## Table of ionisation energy, electron affinity and band gap for films with (001) faces

Using VASP with TPSS, I obtained the ionisation energy, electron affinity and band gap of 9 films with (001) faces, listed in the table below. Prior to these calculations, the crystal structures were relaxed with r2SCAN.

| crystal | crystal structure | film | ionisation energy (eV) | electron affinity (eV) | band gap (eV) |
|---|---|---|---|---|---|
| BeO(001) | P4_2/mnm | 10.8 Å | 7.0 | 1.274 | 5.701 |
| NaI(001) | rock salt | 12.8 Å | 6.0 | 1.949 | 4.087 |
| SrZrO3(001) | Pnma | 8.6 Å | 5.7 | 2.042 | 3.685 |
| CsReO4(001) | I4_1/amd | 14.7 Å | 7.4 | 3.074 | 4.304 |
| MgTe(001) | rock salt | 11.9 Å | 5.1 | 4.080 | 0.993 |
| AgCl(001) | rock salt | 8.2 Å | 5.4 | 4.164 | 1.264 |
| HfSnO4(001) | P2_1/m | 13.6 Å | 6.6 | 4.226 | 2.391 |
| SiO2(001) | C2/c | 13.7 Å | 6.8 | 4.475 | 2.292 |
| TaNO(001) | P2_1/c | 10.3 Å | 6.9 | 4.911 | 1.984 |

- Crystals with a larger band gap tend to have a smaller electron affinity, although the trend is not without exceptions.
- For SiO2(001) and MgTe(001), the trend is reversed: SiO2(001) has the larger band gap of the two (2.292 eV and 0.993 eV), but the electron affinity of SiO2(001) (4.475 eV) is larger than that of MgTe(001) (4.080 eV).
- In this set, the band gap is largest for BeO(001) and smallest for MgTe(001).